## Calculated maximum atomic spin moments of crystals of space group P4/mmm

Using LDA as implemented in VASP 6.6.1, the maximum atomic spin moments of 7 crystals of space group P4/mmm were calculated. The results are shown below. The calculations start from structures that had been relaxed beforehand with PBE. The column for mean atomic mass needs no calculation, since it follows from the chemical formula.

| crystal | mean atomic mass (u) | max. spin moment of an atom (μB) |
|---|---|---|
| RbYCr2O6 | 37.44 | 1.865 |
| NaLaRu2O6 | 46.00 | 0.000 |
| Ba2VRuO6 | 52.27 | 0.673 |
| HfCrN2 | 64.62 | 2.612 |
| V3Zn8Pd | 65.19 | 1.104 |
| FeMo | 75.90 | 2.473 |
| NiMo | 77.32 | 0.000 |

In this table, the mean atomic mass and the maximum atomic spin moment show no clear relation to each other. HfCrN2 and V3Zn8Pd have nearly the same mean atomic mass, 64.62 u and 65.19 u, but clearly different maximum atomic spin moments, 2.612 μB and 1.104 μB.